### Table of mean nearest-neighbour distance, maximum zone-centre phonon frequency without LO shift, minimum optical phonon frequency and density for crystals that contain antimony

Calculations with PET-MAD-S 1.6, carried out in UPET, gave the mean nearest-neighbour distance, maximum zone-centre phonon frequency without LO shift, minimum optical phonon frequency and density of 9 crystals that contain antimony shown in the table.

```
crystal            mean nearest-neighbour distance (Å)  max. phonon at Γ, no LO shift (cm⁻¹)  min. optical phonon at Γ (cm⁻¹)  density (g/cm³)
GeSb2S4 (I-4m2)                                   2.70                                 227.5                          −196.25              4.5
Al3Ga2Sb5 (I-4m2)                                 2.67                                 331.2                            44.70              4.7
B4Sb2PN (R3m)                                     1.93                                 957.9                           −66.67              5.1
Ga6SbAs5 (P31m)                                   2.47                                 263.5                            60.51              5.3
Ga2SbBr (R-3m)                                    2.88                                 148.1                           −80.55              5.6
B2SbAs (P-4m2)                                    2.15                                 697.1                           158.51              5.7
LuAgSb4O12 (P-1)                                  1.97                                 794.3                            52.85              6.5
VGe2Sb (R3m)                                      2.58                                 255.6                            79.59              6.7
HfPbSb2S2 (P4mm)                                  2.72                                 279.1                           −74.10              7.8
```

The mean nearest-neighbour distance ranged from 1.93 Å for B4Sb2PN to 2.88 Å for Ga2SbBr. On the whole, the mean nearest-neighbour distance and the maximum zone-centre phonon frequency without LO shift moved in opposite directions: crystals whose mean nearest-neighbour distance was larger mostly had a lower maximum zone-centre phonon frequency without LO shift. For Al3Ga2Sb5 and Ga6SbAs5, the relation was reversed: Al3Ga2Sb5 had the larger mean nearest-neighbour distance (2.67 Å, compared with 2.47 Å), yet its maximum zone-centre phonon frequency without LO shift (331.2 cm⁻¹) was higher than that of Ga6SbAs5 (263.5 cm⁻¹).

Imaginary frequencies were given as negative entries in the phonon table, and they showed that the structure was not stable as modelled.